Calculations with MACE-MPA-0+D3(BJ) in MACE 0.3.16 yield the mean nearest-neighbour distance and density of 12 crystals that contain oxygen, which the table collects. The mean atomic mass is not a result of the calculations but follows directly from the formula.

| crystal | structure | mean nearest-neighbour distance (Å) | mean atomic mass (u) | density (g/cm³) |
|---|---|---|---|---|
| MgO | zinc blende | 1.98 | 20 | 2.8 |
| ZrSi3Ge2O12 | P1 | 1.68 | 28 | 3.5 |
| Al2O3 | Ia-3 | 1.86 | 20 | 3.8 |
| Li2CdGeO4 | C222_1 | 1.87 | 33 | 4.4 |
| NaAgO | I4/mmm | 2.16 | 49 | 4.7 |
| MgTa2O6 | Amm2 | 1.88 | 54 | 5.2 |
| Sr2ZrTiO6 | I4/m | 2.11 | 41 | 5.2 |
| AlGaO3 | R3 | 1.89 | 29 | 5.2 |
| LiTaO3 | Cmcm | 1.92 | 47 | 5.5 |
| KLaZrSnO6 | I-4 | 2.18 | 48 | 5.9 |
| TaPbSbO6 | F-43m | 2.08 | 67 | 8.0 |
| Gd2TeO2 | I4/mmm | 2.49 | 95 | 8.1 |

With 8.1 g/cm³, Gd2TeO2 has the highest density of all, while the density of MgO, 2.8 g/cm³, is the lowest in the table. On the whole, a higher mean atomic mass goes with a higher density. NaAgO and Sr2ZrTiO6 go against this tendency: NaAgO has the higher mean atomic mass of the two (49 u against 41 u), yet its density, 4.7 g/cm³, is lower than that of Sr2ZrTiO6, 5.2 g/cm³. The lower density of NaAgO despite its heavier atoms follows from its volume per atom, 17.381 Å³, compared with 13.063 Å³ for Sr2ZrTiO6. Taking the 3 crystals that contain tantalum as a group, their mean density is 6.2 g/cm³, against 4.8 g/cm³ for all others.